### Values of work function and density of states near the Fermi level in films that contain titanium

Here we report calculated work function and density of states near the Fermi level for 11 films that contain titanium. All values come from PBEsol calculations run in SIESTA 5.4.2. All structures were taken from an earlier relaxation with LDA.

| crystal | crystal structure | film | work function (eV) | DOS within 0.2 eV of the Fermi level (states/eV per atom) |
|---|---|---|---|---|
| HfTiN2(110) | P4/mmm | 8.7 Å | 2.166 | 0.4 |
| TiSi(100) | Pnma | 12.8 Å | 2.659 | 0.5 |
| Ti2CoCu(010) | P2_1/m | 6.0 Å | 2.963 | 0.8 |
| Ti2CN(11-20) | R-3m | 7.5 Å | 3.356 | 0.3 |
| HfTiGe2(010) | Amm2 | 7.5 Å | 3.679 | 0.7 |
| Ti3AgS3(0001) | P6_3/mmc | 4.5 Å | 3.748 | 0.8 |
| ZrTiSi4(010) | Pmmn | 3.6 Å | 4.035 | 0.4 |
| TiMoSi4(110) | F222 | 6.0 Å | 4.139 | 0.6 |
| TiMo(010) | Cmmm | 13.8 Å | 4.349 | 1.1 |
| TiNbO4(100) | Cmmm | 9.9 Å | 4.706 | 0.4 |
| TiVO4(100) | Cmmm | 12.8 Å | 5.546 | 0.3 |

Comparing the work function with the density of states near the Fermi level, no clear trend emerges across these crystals.